What follows are the calculated band gap and mean nearest-neighbour distance of 8 crystals of three elements. The method was PBE+D3(BJ), and the program was CP2K 2026.2. The mean atomic mass comes from the formula alone, not from the calculations.

```
crystal,band gap (eV),mean atomic mass (u),mean nearest-neighbour distance (Å)
Mg2Zn3O5 (I-4m2),1.34,32.5,1.9901
Cd4Te3Se (P-43m),0.59,113.9,2.7427
CuHgCl4 (P-4m2),0.44,67.7,2.4063
Cd3Te2Se (Cm),0.39,111.9,2.7349
GaIn3As4 (R3m),0.00,89.2,2.5791
AlB3Sb4 (P-6m2),0.00,68.3,2.2990
As2P5Cl3 (Cm),0.00,41.1,2.3902
In3Sb2P (I-4m2),0.00,103.2,2.7227
```

Sorting the crystals by mean atomic mass does not sort them by band gap in any recognisable way.